### Crystals of two elements: effective electron mass, minimum direct gap and volume per atom

For 8 crystals of two elements I computed the effective electron mass, minimum direct gap and volume per atom using rev-vdW-DF2 as implemented in CP2K 2026.2. The values are collected below. The mean atomic mass is determined by the formula and is not a computed result.

| crystal | structure | electron mass (mₑ) | minimum direct gap (eV) | volume per atom (Å³) | mean atomic mass (u) |
|---|---|---|---|---|---|
| SiO2 | Fd-3m | 1.09 | 6.7 | 17.3 | 20 |
| SiGe2 | I-4m2 | 0.12 | 0.6 | 22.7 | 58 |
| GeO2 | I-42d | 0.48 | 3.8 | 16.0 | 35 |
| OsO4 | C2/c | 2.40 | 3.4 | 16.0 | 51 |
| NaN3 | C2/m | 1.03 | 4.4 | 14.1 | 16 |
| HfS2 | P4_2/nmc | 0.46 | 0.8 | 20.1 | 81 |
| BrF3 | Cmc2_1 | 1.49 | 2.1 | 15.9 | 34 |
| FeO4 | C2/c | 1.96 | 0.9 | 13.5 | 24 |

Of all entries, SiGe2 comes out with the largest volume per atom (22.7 Å³), while FeO4 has the smallest (13.5 Å³). As a rule, a higher mean atomic mass goes with a larger volume per atom in this table. An exception I find is BrF3, whose mean atomic mass (34 u) is higher than that of SiO2 (20 u) while its volume per atom (15.9 Å³) is smaller than that of SiO2 (17.3 Å³).